# Formation energy and mean nearest-neighbour distance computed for a set of crystals that contain vanadium

This table collects calculated formation energy and mean nearest-neighbour distance for 15 crystals that contain vanadium, obtained with MACE-MPA-0 in MACE. The mean atomic mass follows from the chemical formula alone.

```
crystal           formation energy (eV/atom)  mean nearest-neighbour distance (Å)  mean atomic mass (u)
Hf2Nb3VN6 (P3m1)                      −1.247                                2.183                 64.22
ZrNbVN3 (I4mm)                        −1.223                                2.106                 46.18
Ta3Nb4VN8 (Cm)                        −1.041                                2.189                 67.34
ZrHfV2S8 (P1)                         −0.991                                2.442                 52.34
Zr2VN (P6_3/mmc)                      −0.700                                2.423                 61.85
VMnP (P4/nmm)                         −0.676                                2.375                 45.62
VSe (NiAs type)                       −0.492                                2.618                 64.96
VWSi4 (C2/m)                          −0.393                                2.567                 57.85
V3Ni (Pm-3n)                          −0.146                                2.395                 52.88
VGe2 (Pnma)                           −0.122                                2.569                 65.40
TaVCo6 (Cmmm)                         −0.111                                2.489                 73.19
V5Mo3 (P4/mmm)                        −0.103                                2.645                 67.82
VCo (CsCl type)                       −0.047                                2.499                 54.94
V3Au (Pm-3n)                          −0.036                                2.517                 87.45
V3Pb (Pm-3n)                           0.242                                2.580                 90.01
```

- Crystals with a higher formation energy tend to have a larger mean nearest-neighbour distance.
- VCo and VSe are one exception to this tendency: VCo has the higher formation energy (−0.047 eV/atom against −0.492 eV/atom), yet its mean nearest-neighbour distance is smaller (2.499 Å against 2.618 Å).
- The 3 crystals that contain niobium have a mean formation energy of −1.170 eV/atom. The others have a mean formation energy of −0.298 eV/atom.